### Calculated band gaps of crystals that contain iodine

Listed: band gaps of 11 crystals that contain iodine, computed with PBEsol in the unnamed code. The mean atomic mass is given by the chemical formula alone and was not calculated.

| crystal | structure | band gap (eV) | mean atomic mass (u) |
|---|---|---|---|
| MgI | P4/nmm | 0.00 | 75.6 |
| CaAgI | P4/nmm | 0.00 | 91.6 |
| MgI2 | R3m | 2.66 | 92.7 |
| BaFI | P4/nmm | 3.85 | 94.4 |
| Ag3SI | R3 | 0.53 | 96.5 |
| CsCu2I3 | Cmcm | 1.87 | 106.8 |
| CdI2 | P3m1 | 2.24 | 122.1 |
| SnI4 | P-43m | 0.94 | 125.3 |
| PbI2 | R-3m | 2.17 | 153.7 |
| Tl4HgI6 | P4/mnc | 1.24 | 161.8 |
| TlI | Cmcm | 1.84 | 165.6 |

The band gap of CsCu2I3 (1.87 eV) is close to that of TlI (1.84 eV). Their mean atomic mass, however, is 106.8 u and 165.6 u respectively. No clear relation between the band gap and the mean atomic mass is seen in this table.